**Films with (110) faces: density of states near the Fermi level and work function**

The table lists density of states near the Fermi level and work function for 13 films with (110) faces. All values were calculated with PBE in CP2K. Structures were relaxed with PBEsol before these calculations.

| crystal | crystal structure | film | DOS within 0.2 eV of the Fermi level (states/eV per atom) | work function (eV) |
|---|---|---|---|---|
| Ba3Sr(110) | Fm-3m | 10.3 Å | 1.334 | 2.44 |
| Al2RhRu(110) | P4/mmm | 4.2 Å | 0.988 | 4.85 |
| ScRu(110) | CsCl type | 9.0 Å | 0.963 | 4.07 |
| AuPt(110) | P4/mmm | 11.9 Å | 0.942 | 5.58 |
| AlNi2Pt(110) | – | 8 Å, Al at the surface | 0.854 | 4.68 |
| Nb2GaRh(110) | Pmmm | 6.9 Å | 0.800 | 4.66 |
| AlRu2Mo(110) | Heusler | 4.3 Å | 0.610 | 4.78 |
| LaO(110) | rock salt | 9.0 Å | 0.608 | 2.37 |
| AlNi(110) | CsCl type | 10.1 Å | 0.496 | 4.68 |
| ZrHfNbN3(110) | I4mm | 6.7 Å | 0.455 | 2.52 |
| CuSn4(110) | Ccce | 5.6 Å | 0.411 | 4.35 |
| Ga2Pt(110) | antifluorite | 8.4 Å | 0.377 | 4.44 |
| AgAu5(110) | C2/m | 8.2 Å | 0.306 | 4.89 |

Density of states near the Fermi level ranges from 0.306 states/eV per atom for AgAu5(110) to 1.334 states/eV per atom for Ba3Sr(110). In this table, density of states near the Fermi level and work function show no clear relation. Similar density of states near the Fermi level does not mean similar work function here. AlRu2Mo(110) and LaO(110) have 0.610 states/eV per atom and 0.608 states/eV per atom, but 4.78 eV and 2.37 eV.